### Computed electron affinity, minimum direct gap and ionisation energy for films with (11-20) faces

Below are the electron affinity, minimum direct gap and ionisation energy of 16 films with (11-20) faces. All values come from calculations with LAK in VASP. Structures used here come from an earlier relaxation with r2SCAN.

```
crystal           crystal structure    film  electron affinity (eV)  minimum direct gap (eV)  ionisation energy (eV)
LaYO3(11-20)                  P-3m1   7.5 Å                   1.240                     3.16                   4.385
Li2S(11-20)                P6_3/mmc   9.7 Å                   1.684                     3.70                   5.381
RbYS2(11-20)                   R-3m   6.1 Å                   2.134                     2.27                   4.371
KBiS2(11-20)                   R-3m   8.2 Å                   2.166                     2.56                   4.594
ScGaN2(11-20)                  P3m1  10.1 Å                   2.273                     2.27                   4.522
NaInSe2(11-20)                 R-3m   4.0 Å                   3.111                     2.75                   5.864
PbS(11-20)                   P6_3mc   8.2 Å                   3.162                     1.93                   4.777
Al3AsPN(11-20)                 P3m1   7.3 Å                   3.639                     1.91                   5.545
Sn2TeSe(11-20)                 R-3m   8.7 Å                   3.649                     1.01                   4.610
MgHg2S3(11-20)                 P3m1   4.1 Å                   3.970                     2.23                   6.203
Al3GaInP5(11-20)                R3m   7.8 Å                   3.980                     2.14                   5.951
Al5As3P2(11-20)                 R3m   7.9 Å                   4.017                     2.01                   5.862
ZnHgTeSe(11-20)                P3m1   8.6 Å                   4.154                     1.50                   5.649
MgCdSe2(11-20)                 R-3m   7.9 Å                   4.248                     1.12                   5.372
ZnHgS2(11-20)                   R3m   7.9 Å                   4.294                     1.92                   6.215
GaInP2(11-20)                  P3m1   6.0 Å                   4.297                     1.76                   5.829
```

The ionisation energy ranges from 4.371 eV for RbYS2(11-20) to 6.215 eV for ZnHgS2(11-20). Crystals with a higher ionisation energy mostly have a larger electron affinity as well. With an ionisation energy of 5.864 eV, NaInSe2(11-20) exceeds MgCdSe2(11-20) (5.372 eV) in this respect, yet the electron affinity of NaInSe2(11-20), 3.111 eV, is smaller than that of MgCdSe2(11-20), 4.248 eV. The 3 crystals that contain mercury have a mean ionisation energy of 6.022 eV, the others one of 5.159 eV. With an ionisation energy of 5.381 eV for Li2S(11-20) and 5.372 eV for MgCdSe2(11-20), the two are almost alike in this respect, while their electron affinities of 1.684 eV and 4.248 eV differ clearly.